### Computed net spin moment per atom and density of states near the Fermi level of films that contain iron

This entry records net spin moment per atom and density of states near the Fermi level of 9 films that contain iron. The values were calculated with RPBE, using SIESTA. These calculations used structures relaxed previously with PBEsol.

| crystal | crystal structure | film | net moment per atom (μB) | DOS within 0.2 eV of the Fermi level (states/eV per atom) |
|---|---|---|---|---|
| Mn2Fe2Co(100) | C2/m | 5.7 Å | 2.692 | 1.2 |
| FeIrRu(0001) | – | 13 Å, Fe at the surface | 0.952 | 1.2 |
| TiAlFe2(110) | – | 8 Å, Ti at the surface | 0.336 | 1.1 |
| FeNiPt2(110) | Pmmm | 8.6 Å | 1.113 | 1.0 |
| FeCo(010) | Cmmm | 8.0 Å | 2.238 | 0.8 |
| FeNi(101) | P4/mmm | 12.1 Å | 1.659 | 0.8 |
| FeRh(110) | CsCl type | 8.4 Å | 2.099 | 0.8 |
| GaFeCo2(110) | – | 8 Å, Ga at the surface | 1.307 | 0.5 |
| FeNiB2(010) | Amm2 | 8.6 Å | 0.337 | 0.5 |

In this set, density of states near the Fermi level and net spin moment per atom appeared unrelated. The largest net spin moment per atom was found for Mn2Fe2Co(100), at 2.692 μB. The smallest net spin moment per atom was that of TiAlFe2(110), at 0.336 μB. Of the crystals listed, 3 contain cobalt. Their mean net spin moment per atom was 2.079 μB, that of the others 1.083 μB.